A table of gap between filled and empty levels and substitution energy for bismuth-doped crystals

Below are the gap between filled and empty levels and substitution energy of 6 bismuth-doped crystals. None of these numbers comes from experiment. They were all calculated in Quantum ESPRESSO 7.5 at the PBEsol level.

| crystal | crystal structure | defect | gap between filled and empty levels (eV) | substitution energy (eV) |
|---|---|---|---|---|
| SiGe2Sn | P3m1 | Bi-doped, cell of 36 atoms | 0.000 | 0.982 |
| Si4Ge | R-3m | Bi-doped, cell of 30 atoms | 0.000 | 1.634 |
| Mg2SiGeO6 | R3 | Bi-doped, cell of 40 atoms | 0.000 | 8.301 |
| InN | wurtzite | Bi-doped, cell of 36 atoms | 0.243 | 1.908 |
| GaAlSb2 | P-4m2 | Bi-doped, cell of 32 atoms | 0.322 | 0.452 |
| Ag3SbS3 | R3c | Bi-doped, cell of 28 atoms | 0.414 | −0.074 |

The substitution energy and the gap between filled and empty levels tend to move in opposite directions in this table. A crystal with a higher substitution energy will most often have a smaller gap between filled and empty levels. A few may break the pattern. Not every pair follows the trend. For Bi-doped InN the substitution energy is 1.908 eV and the gap between filled and empty levels is 0.243 eV. For Bi-doped SiGe2Sn they are 0.982 eV and 0.000 eV. So Bi-doped InN has the higher substitution energy, but its gap between filled and empty levels is larger. The mean gap between filled and empty levels is 0.000 eV for the 3 crystals that contain germanium. It is 0.326 eV for the others in the table.

These are neutral defects. Their energies are given for atoms exchanged with the pure elements.